What follows is a table of distance to the site's neighbours, change in volume per atom and substitution energy for 12 zinc-doped crystals, computed with PBEsol in GPAW.

```
crystal     crystal structure                                                               defect  mean distance to neighbours (Å)  change in volume (%)  substitution energy (eV)
GaB2As3                  P3m1                                           Zn-doped, cell of 48 atoms                           2.3214                 1.695                     -0.39
Be4GaRe                 F-43m                                           Zn-doped, cell of 24 atoms                           2.5949                -0.411                      0.30
CdSe              zinc blende                                           Zn-doped, cell of 32 atoms                           2.4623                -1.382                     -0.14
AlInAs2                 P-4m2                                           Zn-doped, cell of 32 atoms                           2.4518                -0.250                      0.56
TiNb3Al2C2               P3m1                                           Zn-doped, cell of 32 atoms                           2.9612                -0.013                      0.68
LiH                      R-3m  Zn-doped, −2.4% biaxial strain in the (111) plane, cell of 32 atoms                           1.8739                 0.090                      2.58
Ti2CoAuGe2             Pmn2_1                                           Zn-doped, cell of 24 atoms                           2.7357                -1.207                      0.01
Al2In3AsP4                 Cm                                           Zn-doped, cell of 30 atoms                           2.3831                -1.705                      0.59
CoGe                    P2_13                                           Zn-doped, cell of 32 atoms                           2.6352                -0.084                      0.44
Ga8SbAs7                  R3m                                           Zn-doped, cell of 48 atoms                           2.4381                -0.567                      0.51
Ti3Al                P6_3/mmc                                           Zn-doped, cell of 24 atoms                           2.8252                -0.473                      0.76
GaCuSe2                 I-42d                                           Zn-doped, cell of 32 atoms                           2.4314                -0.379                      0.23
```

Zn-doped TiNb3Al2C2 has the largest distance to the site's neighbours here (2.9612 Å), and Zn-doped LiH the smallest (1.8739 Å). No clear trend links change in volume per atom to distance to the site's neighbours in this set. For the 3 entries that contain titanium, the mean distance to the site's neighbours comes to 2.8407 Å. The remaining crystals average 2.3991 Å. For these defects, the charge is neutral and the reference for exchanged atoms is the pure elements.